### Calculated substitution energy and maximum gap near the Fermi level of point defects in crystals that contain oxygen

For 6 point defects in crystals that contain oxygen, the table lists the substitution energy and maximum gap near the Fermi level as computed with PBE+D3(BJ). I ran all calculations in Quantum ESPRESSO.

```
crystal,crystal structure,defect,substitution energy (eV),max. gap near the Fermi level (eV)
CdH2O2,P-3m1,"P-doped, −1.6% biaxial strain in the (0001) plane, cell of 30 atoms",4.776,0.84
SbOF,Pnma,"Se-doped, cell of 24 atoms",4.613,2.44
HgO,P3_221,"N-doped, −0.75% biaxial strain in the (0001) plane, cell of 24 atoms",3.502,0.49
MgAl2SiO6,P-3m1,"Ga-doped, cell of 40 atoms",3.197,3.12
Bi2BrClO2,Imma,"Cd-doped, cell of 24 atoms",2.130,2.51
Sb2O5,Cmcm,"F-doped, cell of 42 atoms",-0.365,0.36
```

In these data, knowing the substitution energy of a crystal says little about its maximum gap near the Fermi level. I find the largest maximum gap near the Fermi level for Ga-doped MgAl2SiO6 and the smallest for F-doped Sb2O5, at 3.12 eV and 0.36 eV respectively. All defects are neutral, and their energies refer to atoms exchanged with the pure elements.